We calculate the maximum gap near the Fermi level, outward shift of the neighbours and maximum shift of a host atom of 19 point defects in crystals that contain sulfur with PBEsol, using VASP, and collect the results in the table below.

| crystal | crystal structure | defect | max. gap near the Fermi level (eV) | mean outward shift of neighbours (Å) | max. shift of a host atom (Å) |
|---|---|---|---|---|---|
| Na2S | Pnma | Na vacancy (4-fold site), cell of 23 atoms | 2.20 | 0.091 | 0.32 |
| ZnS | R3m | S vacancy (site 3 of 5), cell of 29 atoms | 2.10 | -0.265 | 0.53 |
| LiYS2 | R-3m | S vacancy, cell of 27 atoms | 1.86 | 0.064 | 0.13 |
| MgZn2CdS4 | Amm2 | S vacancy (next to 2 Mg and 2 Zn), cell of 31 atoms | 1.75 | -0.265 | 0.38 |
| Zn4SeS3 | P3m1 | Zn vacancy (site 4 of 4), cell of 31 atoms | 1.60 | -0.149 | 0.16 |
| CdZnS2 | P3m1 | Zn-on-Cd antisite (site 3 of 3), cell of 36 atoms | 1.27 | -0.162 | 0.21 |
| Cd4Se3S | P3m1 | S vacancy, cell of 31 atoms | 1.10 | -0.196 | 0.77 |
| Li3SbS3 | R-3 | S vacancy, cell of 27 atoms | 1.06 | 0.069 | 0.33 |
| Sb2Te2S | – | Sb vacancy (3-fold site), sheet, cell of 34 atoms | 0.90 | 0.580 | 0.61 |
| Mg3Cd3SeS5 | P3m1 | S vacancy (site 3 of 5), cell of 35 atoms | 0.78 | -0.117 | 1.14 |
| PtSnS4 | Imma | S-on-Pt antisite, cell of 24 atoms | 0.71 | 0.059 | 0.08 |
| Cd2SeS | P3m1 | S-on-Cd antisite (next to 4 S), cell of 32 atoms | 0.60 | -0.026 | 0.09 |
| CdPb2SeS2 | P3m1 | Se-on-Pb antisite (next to 6 S), cell of 24 atoms | 0.51 | -0.092 | 0.49 |
| Cd3HgS4 | P3m1 | Hg-on-Cd antisite (site 3 of 3), cell of 32 atoms | 0.43 | 0.019 | 0.03 |
| Sn4SeS7 | R3m | Sn vacancy (next to 6 S), cell of 23 atoms | 0.37 | -0.290 | 0.80 |
| Zn6TeSeS4 | P3m1 | Te-on-S antisite (site 4 of 4), cell of 36 atoms | 0.34 | 0.218 | 0.22 |
| SnBiSbS4 | – | Sn vacancy, sheet, cell of 27 atoms | 0.30 | -0.004 | 0.25 |
| Sn4Se5S3 | Cm | Se-on-Sn antisite (next to 3 S and 3 Se), cell of 24 atoms | 0.25 | -0.033 | 0.06 |
| AlTlSeS | R3m | Se vacancy, cell of 27 atoms | 0.21 | 0.262 | 0.26 |

The maximum gap near the Fermi level ranges from 0.21 eV for the Se vacancy in AlTlSeS up to 2.20 eV for the Na vacancy in Na2S. The outward shift of the neighbours and the maximum gap near the Fermi level show no clear relation in this table. Averaged over the 4 crystals that contain tin, the maximum gap near the Fermi level comes to 0.41 eV. The other crystals give a mean of 1.11 eV.